Data: density of states near the Fermi level and mean nearest-neighbour distance of crystals that contain titanium

The following 9 crystals that contain titanium are listed with their density of states near the Fermi level and mean nearest-neighbour distance, as calculated in VASP with PBE. The mean atomic mass is not a calculated result. It follows from the formula.

| crystal | mean atomic mass (u) | DOS within 0.2 eV of the Fermi level (states/eV per atom) | mean nearest-neighbour distance (Å) |
|---|---|---|---|
| TiMnRh2 (Heusler) | 77.16 | 0.3 | 2.661 |
| Ti2Nb2MoC5 (R-3m) | 43.76 | 0.3 | 2.195 |
| MgTi2O4 (I4/mmm) | 26.29 | 0.4 | 1.829 |
| TiNiGe2 (Pmn2_1) | 62.95 | 0.5 | 2.475 |
| TiIrSi2 (P4/mmm) | 74.06 | 0.5 | 2.656 |
| Ti3CoSi3Ge (Pm) | 44.93 | 0.6 | 2.464 |
| TiTaAl5Co (P4/mmm) | 52.83 | 0.6 | 2.687 |
| TiAl2Ag (R3m) | 52.43 | 0.7 | 2.817 |
| LuTi5 (P6/mmm) | 69.05 | 2.0 | 2.773 |

The largest mean nearest-neighbour distance belongs to TiAl2Ag, at 2.817 Å. The smallest belongs to MgTi2O4, at 1.829 Å. As a tendency, mean nearest-neighbour distance is larger in crystals whose density of states near the Fermi level is higher. Against the tendency: density of states near the Fermi level 0.6 states/eV per atom for Ti3CoSi3Ge and 0.3 states/eV per atom for TiMnRh2, mean nearest-neighbour distance 2.464 Å and 2.661 Å. The mean nearest-neighbour distance of Ti3CoSi3Ge is thus smaller despite its higher density of states near the Fermi level.